## Formation energy and band gap, computed for crystals of four elements

Here are 11 crystals of four elements, and for each one we've got the formation energy and band gap, computed with PBEsol using ABINIT.

| crystal | structure | formation energy (eV/atom) | band gap (eV) |
|---|---|---|---|
| SnGeSiC | Pmm2 | 0.4122 | 0.000 |
| Si4GeSnC4 | Imm2 | 0.2273 | 0.000 |
| GaIn4Sb3P2 | Cm | -0.0959 | 0.000 |
| Al2Ga3As2P3 | R3m | -0.4226 | 1.132 |
| TiPt3Si3Ge | Pm | -0.6238 | 0.000 |
| ScAl2In3N6 | Cm | -0.7300 | 1.156 |
| TiGeTe4O12 | P-1 | -1.4520 | 3.034 |
| Li4YSbO6 | C2 | -2.2618 | 3.577 |
| Li2HfWO6 | P4/m | -2.5434 | 2.238 |
| KLiTa2O6 | C2 | -2.6962 | 4.324 |
| LuYMgO4 | I4mm | -3.1210 | 3.196 |

Crystals with a higher formation energy mostly have a smaller band gap. It doesn't hold for Al2Ga3As2P3 compared with TiPt3Si3Ge. Its formation energy is higher (-0.4226 eV/atom against -0.6238 eV/atom), yet its band gap, at 1.132 eV, is larger than that of TiPt3Si3Ge, at 0.000 eV. Of the crystals listed, 5 contain oxygen. Their formation energy averages -2.4149 eV/atom, against -0.2055 eV/atom for the remaining ones.